Lattice parameter b and band gap of crystals of space group Cmmm that contain oxygen

The following table contains calculated lattice parameter b and band gap for 7 crystals of space group Cmmm that contain oxygen. All calculations used PBE+U and were run in the unnamed code.

```
crystal    b (Å)  band gap (eV)
Mg7ZnO8     8.53            3.8
SrCaHf2O6   8.14            3.7
SrCaZr2O6   8.17            3.3
SrCaTi2O6   7.82            2.3
TiGeO4      6.50            1.5
NbRuO4      6.74            0.0
NbMoO4      7.04            0.0
```

There is a broad tendency for the lattice parameter b to increase with the band gap: entries with a larger band gap mostly show a larger lattice parameter b. A comparison of TiGeO4 and NbMoO4 runs against this tendency. TiGeO4 has the larger band gap of the two (1.5 eV against 0.0 eV), while its lattice parameter b (6.50 Å) is smaller than that of NbMoO4 (7.04 Å).